For this exercise we computed the band gap and volume per atom of 6 crystals that contain yttrium with PBEsol, using VASP, and collected the results in the following table. Keep in mind that the mean atomic mass needs no calculation at all: the formula alone determines it.

```
crystal      structure  band gap (eV)  volume per atom (Å³)  mean atomic mass (u)
YMo4N5          P4/mmm           0.00                  17.6                    54
YAlNi            P-62m           0.00                  17.6                    58
Y2MgNiCu          Cmmm           0.00                  20.2                    65
Y5Ga3         P6_3/mcm           0.00                  25.3                    82
CsYCdSe3          Cmcm           2.07                  30.6                    95
YPtAs     half-Heusler           0.00                  21.2                   120
```

There is a general tendency in the table for the mean atomic mass to increase as the volume per atom increases. Not every pair follows the trend. Compare Y5Ga3 and YPtAs: the volume per atom is 25.3 Å³ for Y5Ga3 and 21.2 Å³ for YPtAs, while the mean atomic mass is 82 u and 120 u, so here the mean atomic mass is lower for the crystal whose volume per atom is larger. With PBEsol, calculated band gaps usually come out smaller than the measured values.